**Computed Young's modulus, effective electron mass and volume per atom in crystals of space group P-43m**

For this exercise I calculated the Young's modulus, effective electron mass and volume per atom of 9 crystals of space group P-43m with PBE, running VASP, and collected the results in the table below. The mean atomic mass in the table is not a result of the calculations. It follows from the formula alone.

```
crystal   Young's modulus (GPa)  electron mass (mₑ)  mean atomic mass (u)  volume per atom (Å³)
Na3CuCl4                  11.95               0.432                 34.29                  27.3
Na3CuBr4                   9.93               0.352                 56.52                  32.5
Na3CuI4                    8.20               0.308                 80.01                  40.6
Ga3BAs4                  120.82               0.229                 64.96                  21.0
Al4Sb3As                  77.56               0.170                 68.52                  28.5
Si5Sn3                   101.96               0.169                 62.07                  25.8
Zn4Te3Se                  60.19               0.078                 90.41                  28.0
Cd4Te3S                   36.47               0.055                108.06                  33.5
Ga4As3P                  105.90               0.030                 66.83                  23.0
```

As a rule, where the volume per atom is larger, the Young's modulus is lower. Not every pair fits. The Young's modulus of Al4Sb3As is higher than that of Na3CuCl4 (77.56 GPa against 11.95 GPa), although the volume per atom of Al4Sb3As is larger (28.5 Å³ against 27.3 Å³). Among the 3 crystals that contain sodium, the Young's modulus averages 10.03 GPa. The remaining crystals average 83.82 GPa.